**Crystals of three elements: minimum direct gaps**

Calculated here with HSEsol in VASP: minimum direct gaps of 12 crystals of three elements, one row per crystal. No relaxation was part of these runs. The structures had already been relaxed with PBEsol. Unlike the other columns, the mean atomic mass was not obtained from the calculations. It follows from the formula.

```
crystal      structure  mean atomic mass (u)  minimum direct gap (eV)
AlBO3             R-3c                  17.2                      7.9
MnCr2O4         I4_1md                  31.8                      3.8
Al3Ga4P7           R3m                  41.2                      2.7
GaInO3        P6_3/mmc                  46.5                      3.4
Cs2NiF6          Fm-3m                  48.7                      4.5
Hf2TiO6           C222                  55.6                      6.1
Y2InN3           P-3m1                  55.8                      3.0
Sr2SeS          P4/mmm                  71.6                      3.1
Cd4SeS3          P-43m                  78.1                      1.8
CsKSe     half-Heusler                  83.7                      3.2
YSbSe3              Cc                  89.5                      1.2
Pb5Te3S2        I4/mmm                 148.3                      0.6
```

Of all entries, AlBO3 comes out with the largest minimum direct gap (7.9 eV) and Pb5Te3S2 with the smallest minimum direct gap (0.6 eV). Set side by side, minimum direct gap and mean atomic mass mostly run against each other, a larger minimum direct gap going with a lower mean atomic mass. Not every pair follows the tendency. The minimum direct gap of Hf2TiO6 is larger than that of Al3Ga4P7 (6.1 eV versus 2.7 eV), while its mean atomic mass of 55.6 u is higher than the 41.2 u of Al3Ga4P7. Mean minimum direct gap: 5.3 eV for the 4 crystals that contain oxygen, 2.5 eV for all others.